Calculated lattice parameter a and density of crystals of space group Pmma that contain zinc

The following table gives lattice parameter a and density for 9 crystals of space group Pmma that contain zinc. The values were obtained from PBE calculations performed with VASP. Mean atomic mass is included as a quantity fixed by the formula, independent of the calculations. Whether all of these crystals can be made is not addressed by calculations of this type, and some of them are purely hypothetical.

| crystal | mean atomic mass (u) | a (Å) | density (g/cm³) |
|---|---|---|---|
| ZnPb | 136 | 4.4063 | 8.952 |
| MgHfZn4 | 77 | 5.2584 | 7.752 |
| ZnCdPbO4 | 64 | 6.3689 | 7.497 |
| ZnCdSnO4 | 51 | 6.2684 | 6.368 |
| ZnGeSnO4 | 46 | 6.2675 | 5.649 |
| ZnCdGeO4 | 45 | 6.1360 | 6.091 |
| MgZn | 45 | 4.6685 | 4.149 |
| MgZnSnO4 | 39 | 6.0443 | 5.368 |
| ZnCdSiO4 | 39 | 6.0381 | 5.588 |

A higher density is, for the most part, accompanied by a higher mean atomic mass. ZnCdSiO4 and MgZn run against this tendency. The density of ZnCdSiO4 is higher (5.588 g/cm³ against 4.149 g/cm³), yet its mean atomic mass is lower (39 u against 45 u). That MgZn is less dense than ZnCdSiO4 while having heavier atoms is explained by the volume per atom alone. It amounts to 17.95 Å³ for MgZn, whereas ZnCdSiO4 has 11.46 Å³.